# Table of band gap, isotopically pure lattice thermal conductivity at 300 K and volume per atom for crystals that contain antimony

The table below collects the band gap, isotopically pure lattice thermal conductivity at 300 K and volume per atom for 6 crystals that contain antimony. Every value comes from a PBEsol calculation carried out in VASP 6.6.1.

```json
[
  {"crystal": "Al2BSbP2 (P3m1)", "band gap (eV)": 0.659, "lattice thermal conductivity at 300 K, single isotopes (W/(m K))": 55.22, "volume per atom (Å³)": 19.764},
  {"crystal": "Mg2SbN3 (Cmc2_1)", "band gap (eV)": 1.399, "lattice thermal conductivity at 300 K, single isotopes (W/(m K))": 38.27, "volume per atom (Å³)": 13.561},
  {"crystal": "Al2InSbP2 (Imm2)", "band gap (eV)": 0.244, "lattice thermal conductivity at 300 K, single isotopes (W/(m K))": 19.22, "volume per atom (Å³)": 24.487},
  {"crystal": "Ga5In3Sb8 (I-4m2)", "band gap (eV)": 0.000, "lattice thermal conductivity at 300 K, single isotopes (W/(m K))": 11.01, "volume per atom (Å³)": 30.840},
  {"crystal": "Al2InSb2As (I-4m2)", "band gap (eV)": 0.344, "lattice thermal conductivity at 300 K, single isotopes (W/(m K))": 10.49, "volume per atom (Å³)": 28.642},
  {"crystal": "Al2In3Sb5 (R3m)", "band gap (eV)": 0.161, "lattice thermal conductivity at 300 K, single isotopes (W/(m K))": 9.52, "volume per atom (Å³)": 32.448}
]
```

The band gap is largest for Mg2SbN3, with 1.399 eV, and smallest for Ga5In3Sb8, with 0.000 eV. As a rule, though not without exceptions, the crystals whose band gap is larger are those whose volume per atom is smaller. One departure from this trend is Al2InSb2As: its band gap of 0.344 eV is larger than that of Al2InSbP2 (0.244 eV), yet its volume per atom, 28.642 Å³, is larger than the 24.487 Å³ of Al2InSbP2.